The table covers 9 point defects in crystals that contain antimony. For each one it lists the change in volume per atom and distance to the site's neighbours, as calculated in VASP with PBEsol.

| crystal | crystal structure | defect | change in volume (%) | mean distance to neighbours (Å) |
|---|---|---|---|---|
| CaCuSb | P6_3/mmc | Se-doped, cell of 24 atoms | -1.565 | 2.499 |
| AlInSbAs | R3m | Zn-doped, cell of 32 atoms | -1.976 | 2.542 |
| NaMnSb | P4/nmm | Ni-doped, cell of 24 atoms | -2.188 | 2.591 |
| GaInSb2 | P3m1 | S-doped, cell of 36 atoms | -0.988 | 2.600 |
| Al5GaSb2P4 | Cm | 10% Mg | 0.169 | 2.622 |
| AlGaIn2SbAs3 | Pmm2 | Sn-doped, cell of 32 atoms | 1.003 | 2.704 |
| Al2Ga3InSb6 | P3m1 | 16.7% Hg | 0.334 | 2.762 |
| PtBiSb | R3 | 12.5% In | -0.518 | 2.798 |
| Cd6SnSb | P4/mmm | 4.17% Pb | 1.232 | 3.233 |

You will see that change in volume per atom and distance to the site's neighbours tend to rise together: where the change in volume per atom is larger, the distance to the site's neighbours is mostly larger as well. Se-doped CaCuSb and Ni-doped NaMnSb run against this: Se-doped CaCuSb has the larger change in volume per atom (-1.565 % against -2.188 %), yet its distance to the site's neighbours is smaller (2.499 Å against 2.591 Å). Averaged over the 4 crystals that contain gallium, the change in volume per atom is 0.129 %, compared with -1.003 % for the remaining ones.